## Crystals of space group I4_1/a: formation energy, lattice parameter a and band gap

This table contains calculated values of the formation energy, lattice parameter a and band gap for 14 crystals of space group I4_1/a. The calculations were made with PBEsol in SIESTA. Values of the mean atomic mass derive from the formula rather than from the calculations. Measured band gaps are usually larger than those calculated with PBEsol.

\begin{tabular}{lrrrr}
\hline
crystal & formation energy (eV/atom) & a (Å) & mean atomic mass (u) & band gap (eV) \\
\hline
AuSn4 & -0.0524 & 6.25 & 134.36 & 0.000 \\
In4Au & -0.0980 & 6.19 & 131.25 & 0.000 \\
SrAu2Se4 & -0.5473 & 7.43 & 113.92 & 0.199 \\
LaNbSe4 & -1.0955 & 6.68 & 91.28 & 0.684 \\
SrAu2O4 & -1.2423 & 6.15 & 77.94 & 1.455 \\
LaNbS4 & -1.4179 & 6.38 & 60.01 & 1.117 \\
CaWS4 & -1.0614 & 6.12 & 58.69 & 0.734 \\
BaMoO4 & -2.6941 & 5.56 & 49.55 & 3.932 \\
LaNbO4 & -3.2461 & 5.38 & 49.30 & 3.990 \\
HfTiO4 & -3.5552 & 4.93 & 48.39 & 3.175 \\
CaWO4 & -2.8710 & 5.23 & 47.99 & 3.911 \\
ZrSnO4 & -2.5998 & 5.11 & 45.66 & 2.852 \\
TaAlO4 & -3.0330 & 4.77 & 45.32 & 3.515 \\
LiLuF4 & -3.8494 & 5.14 & 42.98 & 7.298 \\
\hline
\end{tabular}

A lattice parameter a of 7.43 Å is calculated for SrAu2Se4, the largest value in the table. The smallest, 4.77 Å, belongs to TaAlO4. Where the mean atomic mass is higher, the lattice parameter a is usually larger too. AuSn4 does not follow this tendency. Compared with SrAu2Se4, it has the higher mean atomic mass (134.36 u against 113.92 u), but the smaller lattice parameter a (6.25 Å against 7.43 Å). For the 7 crystals that contain oxygen, the lattice parameter a averages 5.30 Å. The remaining crystals average 6.31 Å. The series LaNbO4 5.38 Å, LaNbS4 6.38 Å, LaNbSe4 6.68 Å follows one element down its group, and the lattice parameter a is higher at each step.